The table below lists the minimum direct gap and mean nearest-neighbour distance of 14 crystals that contain sulfur, all calculated with PBEsol in GPAW 26.7.0.

```
crystal,structure,minimum direct gap (eV),mean nearest-neighbour distance (Å)
Sr3SO2,P-3m1,2.63,2.668
CsZnPS4,I-4,2.63,2.282
Rb2PtS2,Immm,1.82,2.757
YInSeS,R3m,1.69,2.835
Bi4Te3S3,Cm,0.47,2.914
PtSnSeS3,Ima2,0.58,2.433
KGaS2,I-42d,2.50,2.502
CuCSN,P6_3mc,2.26,1.472
SiS2,P6_222,1.94,2.148
KPt2S3,R-3m,1.20,2.487
Ga4SeC2S,I-4,1.41,2.120
AlAgHg2S4,I-42m,0.51,2.372
Rb2S,P6_3/mmc,2.04,3.324
Rb2SI3Br3,R3m,0.94,2.854
```

Of all the crystals in the table, Rb2S has the largest mean nearest-neighbour distance at 3.324 Å, while CuCSN has the smallest at 1.472 Å. Knowing the minimum direct gap of a crystal here does not tell you much about its mean nearest-neighbour distance, since the two are not related in any obvious way.